Crystals of four elements and their formation energy and effective electron mass

Calculations with r2SCAN, carried out in VASP 6.6.1, yielded the formation energy and effective electron mass of the 8 crystals of four elements shown in the table.

```
crystal             formation energy (eV/atom)  electron mass (mₑ)
Cd3TeSeS (Imm2)                         −0.680                0.10
YScAl2N4 (P2/m)                         −1.603                0.37
Cs2SnPbCl6 (Fm-3m)                      −1.688                0.24
Si2GeSnO8 (Pmmm)                        −2.222                0.32
La2NiHgO6 (R-3)                         −2.233                2.04
CaLaPO (R-3m)                           −2.321                1.89
LaScCdO4 (I4mm)                         −2.484                0.70
Ba2TaAlO6 (Fm-3m)                       −3.343                0.92
```

Crystals with a larger effective electron mass tend to have a lower formation energy. An exception is formed by La2NiHgO6 and LaScCdO4: La2NiHgO6 has the larger effective electron mass (2.04 mₑ against 0.70 mₑ), yet its formation energy is higher (−2.233 eV/atom against −2.484 eV/atom).

With 2.04 mₑ, the effective electron mass of La2NiHgO6 is the largest in the table. That of Cd3TeSeS, 0.10 mₑ, is the smallest. Crystals that contain lanthanum, 3 in number, average 1.54 mₑ in effective electron mass, while the remaining crystals average 0.39 mₑ.